# The volume per atom, band gap, Poisson's ratio and elastic constant C33 of crystals that contain tungsten, as calculated

Listed below are 6 crystals that contain tungsten with their volume per atom, band gap, Poisson's ratio and elastic constant C33. All values were calculated with optB88-vdW in CP2K 2026.2.

\begin{tabular}{lrrrrr}
\hline
crystal & structure & volume per atom (Å³) & band gap (eV) & Poisson's ratio & C33 (GPa) \\
\hline
NbWSe2S2 & P3m1 & 20.49 & 0.00 & 0.2640 & 56 \\
WMoSe2S2 & P3m1 & 19.75 & 0.84 & 0.2349 & 53 \\
ReWSe2S2 & P-6m2 & 19.54 & 0.00 & 0.2426 & 50 \\
NbWTe2Se2 & P3m1 & 25.08 & 0.00 & 0.2794 & 45 \\
WMoTe2Se2 & P-6m2 & 24.01 & 0.59 & 0.2286 & 43 \\
WSnSe2S2 & P3m1 & 22.71 & 0.00 & 0.2541 & 39 \\
\hline
\end{tabular}

A tendency can be seen for the band gap to be smaller where the Poisson's ratio is higher. Against this tendency, WMoSe2S2 has a higher Poisson's ratio than WMoTe2Se2 (0.2349 against 0.2286) and still a larger band gap (0.84 eV against 0.59 eV).